For 9 crystals that contain indium, the formation energy and isotopically pure lattice thermal conductivity at 300 K were calculated with PET-MAD-S 1.6 using UPET 0.3.1. The results are collected in the following table. The mean atomic mass requires no calculation of the crystal, as it is fixed by the chemical formula.

| crystal | structure | formation energy (eV/atom) | mean atomic mass (u) | lattice thermal conductivity at 300 K, single isotopes (W/(m K)) |
|---|---|---|---|---|
| GaIn5Sb6 | P3m1 | -0.215 | 114.5 | 9.71 |
| InAlSb2 | R3m | -0.235 | 96.3 | 14.62 |
| Al2GaInSb4 | P-4m2 | -0.239 | 90.7 | 15.72 |
| In3Sb2As | Imm2 | -0.271 | 110.5 | 11.23 |
| In4SbAs3 | Amm2 | -0.324 | 100.7 | 11.76 |
| GaIn5P6 | P3m1 | -0.372 | 69.1 | 38.48 |
| ScIn5N6 | P3m1 | -0.423 | 58.6 | 54.64 |
| AlGa2InAs4 | P3m1 | -0.440 | 72.6 | 21.12 |
| Al2InAsP2 | P3m1 | -0.556 | 50.9 | 24.68 |

The highest isotopically pure lattice thermal conductivity at 300 K in the table belongs to ScIn5N6 (54.64 W/(m K)), the lowest to GaIn5Sb6 (9.71 W/(m K)). As a rule, the crystals whose isotopically pure lattice thermal conductivity at 300 K is higher are those whose mean atomic mass is lower. The tendency is not without exceptions.

Not every pair follows the trend, however. GaIn5P6 has a higher isotopically pure lattice thermal conductivity at 300 K than Al2InAsP2, with 38.48 W/(m K) compared with 24.68 W/(m K), but its mean atomic mass of 69.1 u is higher than the 50.9 u of Al2InAsP2. The mean isotopically pure lattice thermal conductivity at 300 K is 12.61 W/(m K) for the 5 crystals that contain antimony and 34.73 W/(m K) for all other crystals in the table.